Substitution energy and gap between filled and empty levels in a set of selenium-doped crystals that contain sulfur

The substitution energy and gap between filled and empty levels shown here for 6 selenium-doped crystals that contain sulfur were obtained by calculation, with r2SCAN+D3(BJ) as the method and the unnamed code as the program.

```
crystal	crystal structure	defect	substitution energy (eV)	gap between filled and empty levels (eV)
TiS2	CdI2 type	Se-doped, cell of 27 atoms	0.441	0.09
Zn2In2S5	R3m	Se-doped, cell of 36 atoms	0.425	0.40
WS2	P6_3/mmc	Se-doped, cell of 24 atoms	0.590	1.10
CdCu2SiS4	Pmn2_1	Se-doped, cell of 32 atoms	0.530	1.46
ZnAg2SiS4	Pc	Se-doped, cell of 32 atoms	0.459	2.23
CuCSN	R3m	Se-doped, cell of 32 atoms	0.686	2.28
```

The substitution energy and the gap between filled and empty levels tend to move together. A higher substitution energy usually comes with a larger gap between filled and empty levels, but not in every case. Se-doped WS2 does not fit this tendency: its substitution energy is higher than that of Se-doped ZnAg2SiS4 (0.590 eV against 0.459 eV), yet its gap between filled and empty levels is smaller (1.10 eV against 2.23 eV). The highest substitution energy in the table belongs to Se-doped CuCSN, at 0.686 eV, and the lowest to Se-doped Zn2In2S5, at 0.425 eV. All defects here are neutral. Their energies are given for atoms exchanged with the pure elements.